This table contains 7 crystals of space group C222_1 that contain arsenic. Their lattice parameter c, lattice parameter b and volume per atom were computed in tblite with GFN1-xTB.

| crystal | c (Å) | b (Å) | volume per atom (Å³) |
|---|---|---|---|
| Al3AsP2 | 5.5597 | 16.6556 | 21.43 |
| In3AsP2 | 6.0073 | 17.9897 | 27.03 |
| Ga2InAs3 | 5.8140 | 17.2182 | 24.19 |
| Al3As2P | 5.5671 | 16.6706 | 21.51 |
| Ga3AsP2 | 5.6848 | 17.0412 | 22.93 |
| In3As2P | 6.0451 | 18.0902 | 27.51 |
| AlGa2As3 | 5.7101 | 17.1091 | 23.20 |

Sorting by lattice parameter c and sorting by lattice parameter b give the same sequence of crystals. Averaged over the 3 crystals that contain indium, the lattice parameter c is 5.9555 Å, while the remaining crystals average 5.6304 Å. The smallest lattice parameter c was calculated for Al3AsP2 and the largest for In3As2P, with values of 5.5597 Å and 6.0451 Å respectively. A steady rise of the lattice parameter c is found down the group in the series Al3AsP2 5.5597 Å, Ga3AsP2 5.6848 Å, In3AsP2 6.0073 Å.